# Computed density and minimum optical phonon frequency for crystals of space group I4/mmm

I computed the density and minimum optical phonon frequency for 8 crystals of space group I4/mmm with PBE, using GPAW 26.7.0, and collect the results in the following table.

| crystal | density (g/cm³) | min. optical phonon at Γ (cm⁻¹) |
|---|---|---|
| BaC2 | 3.8 | 148 |
| Zr2Cu | 7.0 | 127 |
| LuAg2 | 10.5 | 108 |
| MnAu2 | 14.6 | 103 |
| LaPd2Si2 | 7.3 | 98 |
| Ga3SbS4 | 4.7 | 59 |
| CsRb3I2Br2 | 3.3 | 26 |
| BaAu2Se2 | 9.1 | -62 |

The density and the minimum optical phonon frequency do not appear to be related in any clear way here. I find the highest density for MnAu2 (14.6 g/cm³) and the lowest for CsRb3I2Br2 (3.3 g/cm³). PBE usually gives volumes slightly larger than measured, and so densities slightly too low. I read the negative value among the phonon frequencies as an imaginary frequency. Its presence means the structure is unstable in this form.